Computed effective electron mass and effective hole mass of sheets that contain selenium

For 9 sheets that contain selenium, the effective electron mass and effective hole mass were calculated with r2SCAN in VASP and collected in the table below. The crystal structures had been relaxed with PBE+D3(BJ) before these calculations.

| crystal | form | electron mass (mₑ) | hole mass (mₑ) |
|---|---|---|---|
| MgIn2Se4 | 2 layers | 0.15 | 1.28 |
| GeSn2Se6 | 2 layers | 0.30 | 0.32 |
| SnSeS | 2 layers | 0.34 | 0.44 |
| ZrSe2 | single layer | 0.37 | 0.19 |
| Zr2Hf2Se3S5 | single layer | 0.40 | 0.22 |
| WSeS | 3 layers | 0.55 | 0.65 |
| MoSe2 | 4 layers | 0.65 | 0.84 |
| WMoSe4 | 3 layers | 0.69 | 0.89 |
| As2Se3 | 3 layers | 0.73 | 0.38 |

Across these crystals, the effective hole mass and the effective electron mass varied without any clear relation to each other. The largest effective electron mass in the table belonged to As2Se3 (0.73 mₑ), the smallest to MgIn2Se4 (0.15 mₑ).